Volume per atom and density across crystals that contain nickel

For 16 crystals that contain nickel, we calculated the volume per atom and density with CHGNet 0.3.0 in the chgnet package, and the results are gathered in the table below. The mean atomic mass is simply worked out from the formula, so it is not a result of the calculations.

| crystal | mean atomic mass (u) | volume per atom (Å³) | density (g/cm³) |
|---|---|---|---|
| NiPt (R-3m) | 127 | 13.5 | 15.6 |
| Fe2NiPt (Pmm2) | 91 | 12.5 | 12.1 |
| NiPd (P-3m1) | 83 | 13.3 | 10.3 |
| NiPtSi2 (Pmc2_1) | 77 | 13.9 | 9.3 |
| NiCu3 (R-3m) | 62 | 11.5 | 9.0 |
| HfNiSi2 (Pmn2_1) | 73 | 14.3 | 8.5 |
| ScNiBi (half-Heusler) | 104 | 20.5 | 8.4 |
| LaNi5 (P6/mmm) | 72 | 14.2 | 8.4 |
| Fe3Ni (Fm-3m) | 57 | 11.6 | 8.1 |
| ZrNi (CsCl type) | 75 | 16.5 | 7.5 |
| LaNiBN (P4/nmm) | 56 | 13.0 | 7.1 |
| ZnNiO2 (R-3m) | 39 | 9.8 | 6.6 |
| TiNi (CsCl type) | 53 | 13.6 | 6.5 |
| Ni3RuSi4 (Pm) | 49 | 12.6 | 6.4 |
| ZnNi2O4 (spinel) | 35 | 10.3 | 5.7 |
| Co2NiS4 (spinel) | 44 | 14.5 | 5.0 |

There is a general tendency for the density to be higher in crystals whose mean atomic mass is higher. Compare ScNiBi with NiPtSi2. Although the mean atomic mass of ScNiBi (104 u) is higher than that of NiPtSi2 (77 u), the density of ScNiBi (8.4 g/cm³) is lower than that of NiPtSi2 (9.3 g/cm³). Why is ScNiBi less dense than NiPtSi2 when its atoms are heavier? Density is the mean atomic mass over the volume per atom, and the volume per atom of ScNiBi is 20.5 Å³, against 13.9 Å³ for NiPtSi2. The larger volume fully accounts for the lower density.